**Calculated distance to the site's neighbours and maximum gap near the Fermi level of point defects in crystals that contain cadmium**

In the following table, 20 point defects in crystals that contain cadmium are compared by their distance to the site's neighbours and maximum gap near the Fermi level, as calculated with LDA in VASP.

| crystal | crystal structure | defect | mean distance to neighbours (Å) | max. gap near the Fermi level (eV) |
|---|---|---|---|---|
| MgZnCd2O4 | P3m1 | Al-doped, cell of 32 atoms | 1.789 | 0.2 |
| Zn5Cd3S8 | P3m1 | 12.5% Cl | 2.526 | 0.2 |
| Cd3Te2Se | P31m | 8.33% As | 2.554 | 0.3 |
| CdH2O2 | – | 25% P, sheet | 1.437 | 0.3 |
| Cd8Se7S | Pm | 7.14% As | 2.555 | 0.3 |
| Mg5CdTe6 | C2 | Sb-doped, cell of 36 atoms | 3.021 | 0.4 |
| Cd2TeSe | P-4m2 | P-doped, cell of 32 atoms | 2.462 | 0.4 |
| ZnCdSeS | Cm | 25% Tl, +1.5% biaxial strain in the (11-20) plane | 2.908 | 0.4 |
| Mg3Zn2CdO6 | P3m1 | 16.7% N | 2.106 | 0.5 |
| CdS | Imm2 | 25% As, +0.75% biaxial strain in the (110) plane | 2.557 | 0.6 |
| MgZnCd4Se6 | Pm | Cl-doped, cell of 24 atoms | 2.697 | 0.7 |
| ZnCdTe2 | P-4m2 | 12.5% Ag | 2.688 | 0.8 |
| CdTe | zinc blende | Bi-doped, cell of 32 atoms | 3.025 | 0.9 |
| Al2CdS4 | spinel | Bi-doped, cell of 28 atoms | 2.623 | 0.9 |
| CdP2 | Pna2_1 | 25% Au | 2.409 | 1.0 |
| ZnCd3S4 | P-43m | In-doped, cell of 32 atoms | 2.507 | 1.0 |
| Zn4CdSe2S3 | R3m | Br-doped, cell of 30 atoms | 2.607 | 1.2 |
| In2CdO4 | spinel | 25% Mg | 2.092 | 1.4 |
| MgCdSeS | R3m | 14.3% Br | 2.763 | 1.5 |
| BeCdSeS | R3m | N-doped, cell of 28 atoms | 1.577 | 1.7 |

A trend linking the distance to the site's neighbours to the maximum gap near the Fermi level cannot be discerned among these values. With almost equal distance to the site's neighbours values of 2.554 Å and 2.507 Å, Cd3Te2Se with 8.33% As and In-doped ZnCd3S4 nevertheless show distinctly different maximum gap near the Fermi level values, 0.3 eV and 1.0 eV.